Calculated lattice parameter a, refractive index and lattice parameter b (method PBEsol, code unnamed) are tabulated for 14 crystals of space group P1. The mean atomic mass is not a result of the calculations. It follows from the formula.

<table>
<tr><th>crystal</th><th>a (Å)</th><th>mean atomic mass (u)</th><th>long-wavelength refractive index</th><th>b (Å)</th></tr>
<tr><td>GeO2</td><td>5.155</td><td>34.88</td><td>1.561</td><td>7.44</td></tr>
<tr><td>Li2H6SeSO10</td><td>5.361</td><td>14.55</td><td>1.581</td><td>5.46</td></tr>
<tr><td>Ag2H6SeSO10</td><td>5.573</td><td>24.64</td><td>1.717</td><td>5.58</td></tr>
<tr><td>TiGe3N4O2</td><td>5.215</td><td>35.38</td><td>2.132</td><td>5.61</td></tr>
<tr><td>Si2GeN4</td><td>5.736</td><td>26.40</td><td>2.145</td><td>7.90</td></tr>
<tr><td>Y5In3O12</td><td>5.615</td><td>49.05</td><td>2.146</td><td>5.78</td></tr>
<tr><td>Mg4Si2GeSnN8</td><td>5.157</td><td>28.55</td><td>2.228</td><td>5.47</td></tr>
<tr><td>CsK3Tl4O4</td><td>6.887</td><td>94.31</td><td>2.272</td><td>7.29</td></tr>
<tr><td>Mg4SiGeSn2N8</td><td>5.284</td><td>34.21</td><td>2.319</td><td>5.62</td></tr>
<tr><td>Li2ZnGeTe2Se2</td><td>6.094</td><td>70.63</td><td>2.734</td><td>6.10</td></tr>
<tr><td>MgGa2TeSe3</td><td>5.770</td><td>75.47</td><td>2.737</td><td>5.89</td></tr>
<tr><td>GaAg2BSeS3</td><td>5.478</td><td>58.93</td><td>2.889</td><td>5.66</td></tr>
<tr><td>ScAlCu2SeS3</td><td>5.250</td><td>46.77</td><td>2.908</td><td>5.42</td></tr>
<tr><td>AlAgSiTe3Se</td><td>5.919</td><td>89.24</td><td>3.153</td><td>5.98</td></tr>
</table>

Across the table, mean atomic mass and refractive index largely rise together. CsK3Tl4O4 has a higher mean atomic mass than ScAlCu2SeS3, 94.31 u against 46.77 u, but a lower refractive index, 2.272 against 2.908. This runs against the trend.